The entries in the table are the elastic constant C33, Grüneisen parameter and elastic constant C11 of 18 crystals of two elements, computed with PET-OMAD-S in UPET 0.3.1.

```
crystal  structure  C33 (GPa)  Grüneisen parameter at 300 K  C11 (GPa)
GaSb      wurtzite        100                           0.7      85.11
Hg2Pd       P4/mmm        150                           1.7     136.75
BeCl2       P3_121         65                           0.9      31.47
Ti2O3         R-3c        296                           1.3     301.49
Hf3Be     P6_3/mmc        145                           1.3     143.28
ZrAu2       I4/mmm        267                           2.4     166.32
Ti2Ag       I4/mmm        142                           1.5     165.12
NiS      NiAs type        197                           3.0     183.47
AlAg     NiAs type        204                           0.6     153.83
LuAg2       I4/mmm        147                           1.9     109.04
Al3Co       P4/mmm        164                           2.0     239.20
LiAg      I4_1/amd         75                           2.8      61.25
WC         WC type        845                           1.4     652.20
BaS3       P-42_1m         66                           1.6      63.48
Ge5Sn        I-4m2         88                           0.7     104.10
NbW3        P4/mmm        392                           1.6     386.53
Si5Ge         P3m1        165                           0.3     156.54
TaPd        P4/mmm        333                           2.5     345.95
```

Of the crystals listed, NiS has the largest Grüneisen parameter, 3.0, and Si5Ge the smallest, 0.3. If the crystals are sorted by elastic constant C11, their Grüneisen parameter shows no clear pattern.